For 15 films with (110) faces that contain cobalt, the table gives the work function and density of states near the Fermi level as calculated with r2SCAN in VASP. The structures come from a prior relaxation with PBE.

| crystal | crystal structure | film | work function (eV) | DOS within 0.2 eV of the Fermi level (states/eV per atom) |
|---|---|---|---|---|
| AlCoCu(110) | half-Heusler | 3.9 Å | 4.24 | 0.6 |
| MnFe2Co(110) | P4mm | 4.0 Å | 4.27 | 0.7 |
| Al6Co(110) | Immm | 11.3 Å | 4.28 | 0.4 |
| TiBeCo2(110) | Heusler | 3.9 Å | 4.28 | 0.7 |
| NbAlCo2(110) | P4/mmm | 7.9 Å | 4.49 | 1.0 |
| MnCoPd2(110) | Pmmm | 8.9 Å | 4.60 | 0.5 |
| CoNiCu(110) | I4mm | 5.3 Å | 4.65 | 1.0 |
| MnCo3(110) | Pmmm | 6.1 Å | 4.68 | 0.8 |
| CoMoSi(110) | half-Heusler | 5.9 Å | 4.78 | 0.5 |
| CoTe2(110) | Pa-3 | 6.7 Å | 4.83 | 0.7 |
| CoGe(110) | C2/m | 10.7 Å | 4.83 | 0.7 |
| AlCo(110) | CsCl type | 6.0 Å | 4.87 | 0.8 |
| FeCo(110) | CsCl type | 12.1 Å | 4.87 | 0.4 |
| FeCoNi2(110) | Pmm2 | 8.1 Å | 4.96 | 0.9 |
| CoNiSi4(110) | I4_1/amd | 5.7 Å | 4.99 | 0.5 |

The work function ranges from 4.24 eV for AlCoCu(110) to 4.99 eV for CoNiSi4(110). Across the table, the density of states near the Fermi level does not follow the work function in any clear way. The density of states near the Fermi level separates MnFe2Co(110) (0.7 states/eV per atom) clearly from Al6Co(110) (0.4 states/eV per atom), even though their values of work function are nearly equal at 4.27 eV and 4.28 eV.